Below you'll find electron affinity and minimum direct gap of 11 films that contain gallium, as calculated with PBEsol in Quantum ESPRESSO 7.5.

```
crystal               crystal structure    film  electron affinity (eV)  minimum direct gap (eV)
Al2GaIn2As5(11-20)                  R3m   4.1 Å                   3.707                    1.787
Ga3As2P(100)                       Imm2   4.0 Å                   3.736                    1.745
GaAlP2(11-20)                      P3m1  11.5 Å                   4.145                    1.679
Ga5Sb3As2(11-20)                    R3m   4.2 Å                   3.874                    1.372
GaInP2(11-20)                      P3m1   6.0 Å                   4.507                    1.352
GaBSO2(010)                        Ima2   9.0 Å                   5.174                    1.269
AlGaInN3(010)                        Cm   9.8 Å                   4.101                    1.244
GaAgO2(110)                       I-42d   7.2 Å                   5.398                    0.884
Al4GaP5(100)                        I-4   4.3 Å                   5.092                    0.693
Al2Ga3SbAs3N3(10-10)               P31m  15.4 Å                   4.210                    0.589
GaIn4SbAs4(11-20)                   R3m   6.5 Å                   4.565                    0.555
```

The largest electron affinity in the table belongs to GaAgO2(110) at 5.398 eV, and the smallest to Al2GaIn2As5(11-20) at 3.707 eV. There is a tendency for electron affinity and minimum direct gap to move in opposite directions: where the electron affinity is larger, the minimum direct gap is usually smaller. GaBSO2(010) goes against this: its electron affinity is larger than that of Al2Ga3SbAs3N3(10-10) (5.174 eV against 4.210 eV), yet its minimum direct gap is larger, 1.269 eV against 0.589 eV. The electron affinity of GaInP2(11-20) (4.507 eV) is close to that of GaIn4SbAs4(11-20) (4.565 eV). Their minimum direct gap, however, is 1.352 eV and 0.555 eV respectively.